**Calculated Young's modulus, Debye temperature, volume per atom and formation energy of crystals that contain chromium**

For 11 crystals that contain chromium, Young's modulus, Debye temperature, volume per atom and formation energy were calculated with SevenNet-l3i5 in SevenNet and are tabulated below.

| crystal | structure | Young's modulus (GPa) | elastic Debye temperature (K) | volume per atom (Å³) | formation energy (eV/atom) |
|---|---|---|---|---|---|
| HfTiCr2N2 | Pm | 155.2 | 383.00 | 11.589 | -0.77 |
| HfCrCN | R3m | 166.4 | 374.32 | 10.537 | -0.71 |
| CrMoN2 | Cm | 354.7 | 658.85 | 9.305 | -0.46 |
| ZrCrAgTe4 | P2/m | 29.5 | 143.70 | 28.471 | -0.42 |
| Cr3Si | Fm-3m | 152.7 | 430.01 | 11.633 | -0.27 |
| CrAlFe2 | Heusler | 161.3 | 434.78 | 11.393 | -0.24 |
| TaCrC2 | R-3m | 347.2 | 543.38 | 9.888 | -0.23 |
| HfCrSb2 | P-3m1 | 79.6 | 220.57 | 22.257 | -0.22 |
| CrWCN | P3m1 | 337.1 | 521.72 | 9.516 | -0.19 |
| Cr2Mo2C3 | C2/m | 171.6 | 455.30 | 10.922 | -0.02 |
| CrPd3Rh5 | Imm2 | 173.5 | 326.87 | 14.490 | -0.01 |

The Young's modulus and the formation energy show no clear relation in this table.

Calculations of this kind do not show whether all of these crystals can be made, and some exist only on paper.